For 12 crystals that contain hafnium, we calculated density, mean nearest-neighbour distance and effective hole mass with optB88-vdW as implemented in SIESTA 5.4.2, and the results are collected below. Unlike the other columns, the mean atomic mass needs no calculation, since the formula fixes it.

```
crystal,structure,density (g/cm³),mean nearest-neighbour distance (Å),mean atomic mass (u),hole mass (mₑ)
Ba3Hf2TiO9,P-3m1,7.507,2.22,64,1.215
HfIN,R-3m,8.358,2.46,106,0.574
ZrHfSiGeO8,I-4m2,5.969,1.78,42,2.610
HfNCl,R-3m,7.343,2.33,76,0.987
Sr2HfPbO6,C2/m,7.438,2.18,66,2.404
HfTiO4,Pmmn,7.558,1.99,48,1.179
HfTl2As2S6,P-3,5.324,2.53,84,0.582
HfSe2,CdI2 type,7.273,2.69,112,0.471
Hf2SiGeO8,I-4m2,7.077,1.78,49,2.598
HfTi3O8,C2/m,5.604,1.98,38,2.435
Ba3HfTi2O9,P-3m1,6.773,2.18,55,1.192
Ba2HfTiO6,Fm-3m,7.156,2.19,60,1.196
```

If you compare crystals two at a time, the one with the larger mean nearest-neighbour distance mostly has the smaller effective hole mass. Look at Ba3Hf2TiO9 and HfTiO4 to see that the rule is not strict: Ba3Hf2TiO9 has a larger mean nearest-neighbour distance (2.22 Å against 1.99 Å), but a larger effective hole mass (1.215 mₑ against 1.179 mₑ). The mean nearest-neighbour distance hardly separates Sr2HfPbO6 (2.18 Å) from Ba2HfTiO6 (2.19 Å), while the effective hole mass does: 2.404 mₑ for Sr2HfPbO6, 1.196 mₑ for Ba2HfTiO6. If we split the table, the 8 crystals that contain oxygen average 1.854 mₑ in effective hole mass, the remaining ones 0.653 mₑ.